Table of maximum atomic spin moment and gap between filled and empty levels, calculated with PBE in VASP, covering 8 hydrogen interstitials. All crystal structures had first been relaxed with PBEsol.

```
crystal    crystal structure                            defect  max. spin moment of an atom (μB)  gap between filled and empty levels (eV)
Y2O3                   P-3m1  H interstitial, cell of 31 atoms                               0.2                                     0.000
Zr3TiO8                I-42m  H interstitial, cell of 25 atoms                               0.5                                     0.090
LiCl               rock salt  H interstitial, cell of 33 atoms                               0.3                                     1.773
ZnAl2O4               spinel  H interstitial, cell of 29 atoms                               0.3                                     0.616
BaHCl                 P4/nmm  H interstitial, cell of 25 atoms                               0.1                                     0.313
LuScSi2O7                 C2  H interstitial, cell of 34 atoms                               0.3                                     0.000
BaSe               rock salt  H interstitial, cell of 33 atoms                               0.2                                     0.462
Al2PbS4                 Cccm  H interstitial, cell of 29 atoms                               0.2                                     0.205
```

Sorting by maximum atomic spin moment does not put the gap between filled and empty levels in any recognisable order.